Below are 10 crystals with the cubic perovskite structure. Their formation energy, lattice parameter a and band gap come from r2SCAN+rVV10 calculations run in the unnamed code. The column for mean atomic mass is taken from the formula alone.

```json
[
  {"crystal": "NbPbO3", "mean atomic mass (u)": 70, "formation energy (eV/atom)": -2.23, "a (Å)": 4.05, "band gap (eV)": 0.00},
  {"crystal": "SrPbO3", "mean atomic mass (u)": 69, "formation energy (eV/atom)": -1.88, "a (Å)": 4.22, "band gap (eV)": 0.00},
  {"crystal": "SrTaO3", "mean atomic mass (u)": 63, "formation energy (eV/atom)": -3.18, "a (Å)": 4.02, "band gap (eV)": 0.00},
  {"crystal": "PbTiO3", "mean atomic mass (u)": 61, "formation energy (eV/atom)": -2.59, "a (Å)": 3.92, "band gap (eV)": 1.90},
  {"crystal": "BaTiO3", "mean atomic mass (u)": 47, "formation energy (eV/atom)": -3.49, "a (Å)": 3.98, "band gap (eV)": 2.19},
  {"crystal": "LaAlO3", "mean atomic mass (u)": 43, "formation energy (eV/atom)": -3.70, "a (Å)": 3.78, "band gap (eV)": 3.99},
  {"crystal": "AlInO3", "mean atomic mass (u)": 38, "formation energy (eV/atom)": -2.16, "a (Å)": 3.66, "band gap (eV)": 0.00},
  {"crystal": "TiGeO3", "mean atomic mass (u)": 34, "formation energy (eV/atom)": -2.17, "a (Å)": 3.85, "band gap (eV)": 2.41},
  {"crystal": "AlGaO3", "mean atomic mass (u)": 29, "formation energy (eV/atom)": -1.76, "a (Å)": 3.61, "band gap (eV)": 0.00},
  {"crystal": "NaMgF3", "mean atomic mass (u)": 21, "formation energy (eV/atom)": -3.49, "a (Å)": 3.87, "band gap (eV)": 7.03}
]
```

The formation energy ranges from -3.70 eV/atom for LaAlO3 up to -1.76 eV/atom for AlGaO3. On the whole, the band gap falls as the formation energy rises: where the formation energy is higher, the band gap tends to be smaller. One case against the tendency: TiGeO3 has a formation energy of -2.17 eV/atom and SrTaO3 one of -3.18 eV/atom, but the band gap of TiGeO3 (2.41 eV) is larger than that of SrTaO3 (0.00 eV).